Below are the mean nearest-neighbour distance and minimum direct gap of 8 films with (100) faces that contain nitrogen. They were calculated with PBE. The program was VASP 6.6.1.

| crystal | crystal structure | film | mean nearest-neighbour distance (Å) | minimum direct gap (eV) |
|---|---|---|---|---|
| GaIn2As2N(100) | I-4m2 | 4.0 Å | 2.2775 | 0.251 |
| Al3As2N(100) | I-4m2 | 3.8 Å | 2.1354 | 0.978 |
| Ga2InN3(100) | Cmc2_1 | 15.0 Å | 1.9717 | 1.070 |
| ScAlInN3(100) | – | 10 Å, Sc at the surface | 1.9751 | 1.402 |
| Al5AsP3N(100) | – | 8 Å, N at the surface | 2.2017 | 1.455 |
| ZnSiN2(100) | Pna2_1 | 10.6 Å | 1.7748 | 1.979 |
| Y2Si3N4O3(100) | P-42_1m | 3.8 Å | 1.7843 | 2.604 |
| Cs2TeC2SN2(100) | – | 8 Å, Te at the surface | 1.8581 | 3.535 |

Where the minimum direct gap is larger, the mean nearest-neighbour distance is usually smaller. Al5AsP3N(100) and Ga2InN3(100) go against this tendency. The minimum direct gap of Al5AsP3N(100) is larger, at 1.455 eV against 1.070 eV. Yet its mean nearest-neighbour distance is larger, at 2.2017 Å against 1.9717 Å.